I ran PBEsol calculations in VASP for 7 films with (11-20) faces, and the table below gives the electron affinity, band gap, surface energy and ionisation energy that came out of them.

```
crystal           crystal structure    film  electron affinity (eV)  band gap (eV)  surface energy (J/m²)  ionisation energy (eV)
MgZnSeS(11-20)                  R3m  10.0 Å                   3.604          2.279                  0.467                    5.88
Ga4InAs5(11-20)                 R3m   4.1 Å                   3.714          1.509                  0.510                    5.22
Ga2AsP(11-20)                   R3m   3.9 Å                   3.762          1.633                  0.614                    5.39
Mg2ZnCdO4(11-20)               P3m1   8.3 Å                   4.077          1.595                  1.065                    5.67
Al3Sb2As(11-20)                P3m1   8.5 Å                   4.283          0.727                  0.613                    5.01
ZnSiN2(11-20)                   R3m   7.6 Å                   4.337          1.230                  1.262                    5.57
Al4AsP3(11-20)                  R3m   5.9 Å                   5.230          0.283                  0.990                    5.51
```

The electron affinity and the band gap broadly run against each other here, so that a larger electron affinity usually comes with a smaller band gap. An example that does not follow the pattern is Ga2AsP(11-20), whose electron affinity of 3.762 eV exceeds the 3.714 eV of Ga4InAs5(11-20), while the band gap of Ga2AsP(11-20) (1.633 eV) is larger than that of Ga4InAs5(11-20) (1.509 eV). Of all the crystals in the table, Al4AsP3(11-20) has the largest electron affinity, at 5.230 eV, while MgZnSeS(11-20) has the smallest, at 3.604 eV.